Table of density of states near the Fermi level and work function for films that contain iridium

Calculated density of states near the Fermi level and work function are given here for 9 films that contain iridium. The method is PBE, and the program is SIESTA. Before these calculations, all structures were relaxed with PBEsol.

| crystal | crystal structure | film | DOS within 0.2 eV of the Fermi level (states/eV per atom) | work function (eV) |
|---|---|---|---|---|
| VIr3(111) | Cu3Au type | 8.8 Å | 1.0 | 5.15 |
| ScIr3(111) | Cu3Au type | 9.0 Å | 1.0 | 4.26 |
| AlIr(110) | CsCl type | 14.8 Å | 0.3 | 4.90 |
| Co3IrRu(110) | I4mm | 7.4 Å | 1.4 | 4.71 |
| Ti2AlCo2Ir(010) | Amm2 | 3.8 Å | 0.7 | 3.67 |
| IrSi(001) | Pnma | 9.4 Å | 0.5 | 4.64 |
| IrTe2(010) | C2/m | 4.0 Å | 0.6 | 4.38 |
| IrWO5(010) | Amm2 | 9.8 Å | 0.3 | 5.01 |
| LaIrP(110) | I4_1md | 7.3 Å | 0.5 | 3.15 |

Sorting the table by the work function does not bring the densities of states near the Fermi level into any clear order. For Co3IrRu(110) the work function is 4.71 eV, close to the 4.64 eV of IrSi(001). The density of states near the Fermi level of Co3IrRu(110), 1.4 states/eV per atom, differs clearly from the 0.5 states/eV per atom of IrSi(001).